The table lists the minimum direct gap and mean nearest-neighbour distance of 6 crystals that contain tin, as calculated at the AM05+U level with VASP 6.6.1. Unlike the other quantities, the mean atomic mass follows from the composition alone and was not obtained from the calculations.

```
crystal             minimum direct gap (eV)  mean atomic mass (u)  mean nearest-neighbour distance (Å)
ZnSnO3 (Amm2)                          0.80                 46.42                                 1.96
SnO2 (P4_2/mnm)                        0.92                 50.24                                 2.07
TiGe2SnO6 (P4/mmm)                     1.90                 40.78                                 2.10
Ca2TiSnO6 (P4/mmm)                     3.06                 34.27                                 2.11
Sr2TiSnO6 (P4/mmm)                     2.90                 43.78                                 2.14
Ba2TiSnO6 (P4/mmm)                     2.28                 53.72                                 2.18
```

A tendency is observed for the minimum direct gap to be larger where the mean nearest-neighbour distance is larger. A departure from this tendency is seen for Ba2TiSnO6 and Ca2TiSnO6. Although the mean nearest-neighbour distance of Ba2TiSnO6 (2.18 Å) is larger than that of Ca2TiSnO6 (2.11 Å), its minimum direct gap is smaller, at 2.28 eV against 3.06 eV.

Of all entries, Ba2TiSnO6 has the largest mean nearest-neighbour distance and ZnSnO3 the smallest, with 2.18 Å and 1.96 Å respectively. Descending one group in the series Ca2TiSnO6 2.11 Å, Sr2TiSnO6 2.14 Å, Ba2TiSnO6 2.18 Å, with all other elements unchanged, leads to a higher mean nearest-neighbour distance at each step.